Point defects in crystals that contain aluminium: outward shift of the neighbours and maximum shift of a host atom

For 15 point defects in crystals that contain aluminium the calculated outward shift of the neighbours and maximum shift of a host atom are given below. The calculations used PET-OMAD-S and were run in UPET.

| crystal | crystal structure | defect | mean outward shift of neighbours (Å) | max. shift of a host atom (Å) |
|---|---|---|---|---|
| AlRu | CsCl type | Al vacancy, cell of 31 atoms | -0.052 | 0.05 |
| NbAl10W | P312 | Al vacancy (site 3 of 5), cell of 35 atoms | -0.024 | 0.05 |
| ScAl2InN4 | P2/m | N vacancy (next to 3 Al, 1 In and 2 Sc), cell of 31 atoms | 0.033 | 0.41 |
| Al10WMo | P312 | W-on-Al antisite (site 2 of 5), cell of 36 atoms | 0.004 | 0.03 |
| Ti2TaAl5 | P4/mmm | Al-on-Ta antisite, cell of 32 atoms | -0.034 | 0.10 |
| Al4Ni3 | C2/m | Al vacancy (site 1 of 2), cell of 34 atoms | -0.088 | 0.20 |
| Nb6AlSiC4 | P-6m2 | Al vacancy, cell of 47 atoms | -0.016 | 0.08 |
| Al4Ga2As3N3 | P3m1 | As-on-N antisite (next to 4 Al), cell of 36 atoms | 0.402 | 0.54 |
| ScAl3N4 | Pm-3m | Al-on-Sc antisite, cell of 32 atoms | -0.074 | 0.07 |
| ZnAl3C3 | R3m | C vacancy (next to 3 Al and 3 Zn), cell of 27 atoms | 0.209 | 0.22 |
| Al4Cu | Immm | Cu vacancy, cell of 34 atoms | -0.008 | 0.07 |
| Al3In3Sb5As | Pm | Al vacancy (next to 4 Sb), cell of 23 atoms | -0.308 | 0.82 |
| Ti3Al3Si2C4 | P3m1 | Si vacancy (site 2 of 2), cell of 47 atoms | 0.016 | 0.23 |
| AlGa2N3 | Cmc2_1 | N vacancy (site 1 of 3), cell of 23 atoms | -0.037 | 0.12 |
| AlInSbN | P3m1 | N vacancy, cell of 35 atoms | -0.771 | 0.77 |

- There is no clear link between outward shift of the neighbours and maximum shift of a host atom in this set.
- The largest maximum shift of a host atom in the table belongs to the Al vacancy in Al3In3Sb5As (0.82 Å), the smallest to the W-on-Al antisite in Al10WMo (0.03 Å).
- The mean maximum shift of a host atom is 0.67 Å for the 3 crystals that contain indium and 0.15 Å for the rest.